We look at 15 crystals that contain chlorine. Their band gap, density and mean nearest-neighbour distance were calculated with optB88-vdW. The code was CP2K. The mean atomic mass does not depend on the method. It follows from the formula.

```
crystal      structure  band gap (eV)  density (g/cm³)  mean nearest-neighbour distance (Å)  mean atomic mass (u)
BaClF           P4/nmm          5.844              4.4                                2.860                 63.93
Na2ClF          P4/mmm          5.253              2.3                                2.622                 25.11
Li2ClF            P3m1          5.135              1.8                                2.009                 17.08
SrCl2         fluorite          5.084              3.1                                3.032                 52.84
NaCl         rock salt          5.071              2.2                                2.812                 29.22
SnPbCl4         Pmn2_1          3.327              4.8                                2.837                 77.95
CaGeCl4         P4/nmm          3.059              2.9                                2.666                 42.42
Cs2NaInCl6       Fm-3m          2.865              3.5                                2.806                 61.63
TiCl4             C2/c          2.220              2.6                                2.266                 37.93
BaSnPCl            R3m          1.151              4.1                                2.965                 80.62
TaInAs2Cl2          Pm          0.000              5.3                                2.568                 86.09
InCuBrCl          Amm2          0.000              5.2                                2.495                 73.43
Pb3As4P2Cl4       P3m1          0.000              5.1                                2.439                 86.54
Cs4Bi3Cl3           Cm          0.000              4.4                                3.230                126.49
Pt2NCl           P-4m2          0.000             11.5                                2.162                109.90
```

Sort the crystals by mean atomic mass. The density then mostly rises along the list. So a higher mean atomic mass tends to go with a higher density. Compare Cs4Bi3Cl3 with InCuBrCl. Cs4Bi3Cl3 has the higher mean atomic mass: 126.49 u against 73.43 u. Its density is lower, though: 4.4 g/cm³ against 5.2 g/cm³. Compare Cs4Bi3Cl3 and InCuBrCl. The atoms of Cs4Bi3Cl3 are heavier, but each takes up 47.57 Å³, while in InCuBrCl each takes up 23.49 Å³. Density equals mean atomic mass over volume per atom. So the larger volume makes Cs4Bi3Cl3 the less dense crystal. Pt2NCl has the highest density, at 11.5 g/cm³. Li2ClF has the lowest, at 1.8 g/cm³.